Values of density of states near the Fermi level and mean nearest-neighbour distance in single layers

The table lists the density of states near the Fermi level and mean nearest-neighbour distance of 9 single layers, calculated with r2SCAN in VASP.

| crystal | DOS within 0.2 eV of the Fermi level (states/eV per atom) | mean nearest-neighbour distance (Å) |
|---|---|---|
| TaMo3Se8 | 0.357 | 2.5400 |
| NbW3SeS7 | 0.298 | 2.4213 |
| MnBrO | 0.340 | 2.1483 |
| InC12 | 0.132 | 1.5885 |
| TaMo3Te8 | 0.467 | 2.7383 |
| LaI2 | 0.376 | 3.3831 |
| TaSnSe2S2 | 0.447 | 2.5318 |
| TaWSeS3 | 0.414 | 2.4477 |
| TaMo3S8 | 0.239 | 2.4120 |

TaMo3Te8 marks the upper end of the density of states near the Fermi level range with 0.467 states/eV per atom, and InC12 the lower end with 0.132 states/eV per atom. A higher density of states near the Fermi level mostly goes with a larger mean nearest-neighbour distance. The trend does not hold for TaSnSe2S2 compared with LaI2. With a density of states near the Fermi level of 0.447 states/eV per atom against 0.376 states/eV per atom, TaSnSe2S2 still has the smaller mean nearest-neighbour distance, 2.5318 Å against 3.3831 Å. Of the entries, 5 contain tantalum. Their mean density of states near the Fermi level is 0.385 states/eV per atom, compared with 0.286 states/eV per atom for the remainder.